# Point defects in crystals that contain titanium compared by defect formation energy and outward shift of the neighbours

The table below lists the defect formation energy and outward shift of the neighbours of 10 point defects in crystals that contain titanium, as calculated with MACE-MPA-0 in MACE 0.3.16.

| crystal | crystal structure | defect | defect formation energy (eV) | mean outward shift of neighbours (Å) |
|---|---|---|---|---|
| Ti8C5 | R-3m | Ti vacancy (4-fold site), cell of 25 atoms | 5.15 | 0.06 |
| ZrTiN2 | P-6m2 | Ti vacancy, cell of 35 atoms | 4.30 | 0.11 |
| TiTeS | – | Ti vacancy, sheet, cell of 35 atoms | 3.83 | 0.06 |
| Ti2InC | P6_3/mmc | C vacancy, cell of 31 atoms | 3.21 | 0.06 |
| Ti2C | Fd-3m | Ti vacancy, cell of 23 atoms | 3.19 | 0.05 |
| ZrTiPt2Sn2 | R3m | Pt-on-Ti antisite, cell of 24 atoms | 2.15 | 0.08 |
| ZrHf2TiO8 | I-4 | Zr-on-Hf antisite (8-fold site), cell of 48 atoms | 0.60 | 0.02 |
| HfTi2WSi8 | Pm | Hf-on-Ti antisite (site 2 of 2), cell of 24 atoms | 0.30 | 0.06 |
| Ti2ZnCdO6 | R3 | Zn-on-Cd antisite, cell of 40 atoms | −0.44 | −0.11 |
| TiTaAl3Co3 | P-4m2 | Ti-on-Ta antisite, cell of 32 atoms | −0.68 | −0.01 |

There is a tendency for defect formation energy and outward shift of the neighbours to go together: a higher defect formation energy generally comes with a larger outward shift of the neighbours. Compare the Ti vacancy in Ti8C5 with the Pt-on-Ti antisite in ZrTiPt2Sn2. The defect formation energy of the Ti vacancy in Ti8C5 is 5.15 eV, that of the Pt-on-Ti antisite in ZrTiPt2Sn2 2.15 eV, and yet the outward shift of the neighbours of the Ti vacancy in Ti8C5 (0.06 Å) is smaller than that of the Pt-on-Ti antisite in ZrTiPt2Sn2 (0.08 Å). Looking down the column for outward shift of the neighbours, we find the largest value for the Ti vacancy in ZrTiN2 (0.11 Å) and the smallest for the Zn-on-Cd antisite in Ti2ZnCdO6 (−0.11 Å).

The defects are neutral, and their energies refer to atoms exchanged with the pure elements.